**Films with (001) faces that contain germanium, work function and density of states near the Fermi level**

The table lists work function and density of states near the Fermi level for 7 films with (001) faces that contain germanium, all computed with LDA in Quantum ESPRESSO 7.5. All structures had been relaxed with PBEsol before these runs.

```
crystal              crystal structure                     film  work function (eV)  DOS within 0.2 eV of the Fermi level (states/eV per atom)
Al2Pt3Ge(001)                        –   7 Å, Ge at the surface               4.896                                                       0.38
CoPtSiGe(001)                     P2_1                   11.0 Å               5.405                                                       0.43
HfTa2Ga2Si2Ge2(001)                  –  13 Å, Ga at the surface               4.353                                                       0.45
PtGe(001)                         Pnma                    9.1 Å               4.958                                                       0.47
MoSiGe(001)                          –   8 Å, Ge at the surface               4.645                                                       0.58
TiSiGe(001)                       C2/c                   10.8 Å               4.180                                                       0.64
TiGe2(001)                        Fddd                    8.7 Å               4.295                                                       0.94
```

- The largest work function belongs to CoPtSiGe(001) (5.405 eV) and the smallest to TiSiGe(001) (4.180 eV).
- Where the density of states near the Fermi level is higher, the work function is mostly smaller.
- Compare CoPtSiGe(001) and Al2Pt3Ge(001): the density of states near the Fermi level of CoPtSiGe(001) is higher (0.43 states/eV per atom against 0.38 states/eV per atom), while its work function is larger (5.405 eV against 4.896 eV).
- For the 3 entries that contain platinum, the work function averages 5.086 eV. The remaining ones average 4.368 eV.